### Calculated formation energy and volume per atom of crystals of four elements

Calculations with PBEsol in VASP 6.6.1 provide the formation energy and volume per atom of the 14 crystals of four elements shown in the table below. Of the quantities listed, only the mean atomic mass is independent of the calculations, since it is fixed by the formula.

```
crystal	formation energy (eV/atom)	volume per atom (Å³)	mean atomic mass (u)
Al4In2Sb3As3 (Cm)	-0.198	27.549	77
LiGaSeS (Cm)	-0.845	21.197	47
ScNbN2Cl2 (P-6m2)	-1.065	16.712	39
Al4AsPN2 (Amm2)	-0.685	15.152	30
CoPd3Si3Ge (Pm)	-0.577	14.043	67
Hf3Ti2W3C4 (P3m1)	-0.236	13.726	103
AlIn2Cu3O6 (C2/m)	-1.483	12.366	45
Zr7HfC2N6 (Pm)	-1.735	11.997	58
Li2TaNbO6 (P4/m)	-2.639	11.266	38
ZrHfTiN3 (P2_1/m)	-1.941	10.848	60
Ca2TiNiO6 (P4/mmm)	-2.432	10.617	28
Hf3Ti2TaN6 (C2/m)	-1.810	10.593	75
Sc2AlGaO6 (R3)	-3.056	10.356	28
TiTaNbN3 (P3m1)	-1.432	10.114	61
```

As a rule, though with some exceptions, the crystals with a larger volume per atom are also those with a higher formation energy. One departure concerns Li2TaNbO6 and TiTaNbN3. With a volume per atom of 11.266 Å³, Li2TaNbO6 exceeds TiTaNbN3 (10.114 Å³), while its formation energy, at -2.639 eV/atom, is lower than that of TiTaNbN3, at -1.432 eV/atom. At the extremes of the table are Al4In2Sb3As3, whose formation energy of -0.198 eV/atom is the highest formation energy listed, and Sc2AlGaO6, whose formation energy of -3.056 eV/atom is the lowest formation energy. Separating out the 4 crystals that contain oxygen gives a mean formation energy of -2.402 eV/atom for this group and -1.052 eV/atom for the others.